## Calculated density, degree of spin polarisation near the Fermi level and volume per atom of crystals of space group P4/mmm

What follows is a table of 7 crystals of space group P4/mmm with their density, degree of spin polarisation near the Fermi level and volume per atom, each value calculated with r2SCAN-L in VASP.

| crystal | density (g/cm³) | degree of spin polarisation (%) | volume per atom (Å³) |
|---|---|---|---|
| CaCrO2 | 4.3 | 74.96 | 11.993 |
| FeCu | 8.4 | 62.62 | 11.853 |
| NiPt | 15.8 | 58.43 | 13.360 |
| FeNiPt2 | 15.3 | 57.93 | 13.726 |
| CaNiO2 | 4.8 | 51.87 | 11.356 |
| FePt | 14.8 | 45.18 | 14.032 |
| CaMnO2 | 4.4 | 25.54 | 11.987 |

CaCrO2 comes out with the highest degree of spin polarisation near the Fermi level in the table (74.96 %), and CaMnO2 with the lowest degree of spin polarisation near the Fermi level (25.54 %). As far as this table goes, the degree of spin polarisation near the Fermi level shows no clear dependence on the volume per atom. With a volume per atom of 11.993 Å³, CaCrO2 is almost level with CaMnO2 at 11.987 Å³, but the degree of spin polarisation near the Fermi level is 74.96 % for CaCrO2 and 25.54 % for CaMnO2.